Calculated values of maximum atomic spin moment, outward shift of the neighbours and maximum shift of a host atom for point defects in crystals that contain nickel

The table below lists the maximum atomic spin moment, outward shift of the neighbours and maximum shift of a host atom of 10 point defects in crystals that contain nickel, as they were calculated with r2SCAN+rVV10 in the unnamed plane-wave code.

| crystal | crystal structure | defect | max. spin moment of an atom (μB) | mean outward shift of neighbours (Å) | max. shift of a host atom (Å) |
|---|---|---|---|---|---|
| KNiF3 | cubic perovskite | Ni vacancy, cell of 39 atoms | 1.68 | 0.182 | 0.2 |
| MgNiO3 | R-3 | Ni vacancy, cell of 39 atoms | 0.69 | 0.154 | 0.2 |
| Mg6NiO8 | Fm-3m | O vacancy (6-fold site), cell of 59 atoms | 0.52 | 0.151 | 0.2 |
| MnNiHO3 | Cmc2_1 | Mn vacancy, cell of 23 atoms | 2.54 | 0.127 | 0.3 |
| ScNiSb | half-Heusler | Sb vacancy, cell of 47 atoms | 0.05 | 0.124 | 0.1 |
| NiWO4 | P2/c | Ni vacancy, cell of 23 atoms | 1.43 | 0.108 | 0.1 |
| NiO2 | P-3m1 | Ni vacancy, cell of 26 atoms | 0.56 | 0.081 | 0.1 |
| MnNiF6 | R-3 | Ni vacancy, cell of 31 atoms | 2.63 | 0.073 | 0.1 |
| CaNi3O4 | Pm-3n | Ca vacancy, cell of 31 atoms | 0.30 | 0.011 | 0.1 |
| MnZnNi6 | P4/mmm | Ni-on-Mn antisite, cell of 32 atoms | 3.56 | −0.033 | 0.0 |

The maximum atomic spin moment and the outward shift of the neighbours did not show any clear connection here. For the 3 crystals that contain manganese, the mean maximum atomic spin moment was 2.91 μB. For the rest of the table it was 0.75 μB.